# Maximum atomic spin moment and Drude plasma energy across a set of crystals that contain cobalt

Below, 10 crystals that contain cobalt are compared by their maximum atomic spin moment and Drude plasma energy, each calculated with PBEsol as implemented in VASP 6.6.1.

```
crystal   structure  max. spin moment of an atom (μB)  Drude plasma energy (eV)
CaCo2As2     I4/mmm                             0.600                     3.924
CoIrRu         I4mm                             0.845                     7.301
CoCu2        I4/mmm                             1.575                     6.461
CoNiCu         I4mm                             1.629                     6.108
Co2RhRu        P3m1                             1.639                     6.254
Co2NiIr        P3m1                             1.711                     5.445
Co3Rh          R-3m                             1.740                     6.584
CoCuPt2       I-4m2                             1.783                     4.711
CoNiPt2         R3m                             1.874                     6.715
CoNiPd2        P2/m                             1.943                     6.089
```

For these crystals, the maximum atomic spin moment and the Drude plasma energy appear to vary independently of each other.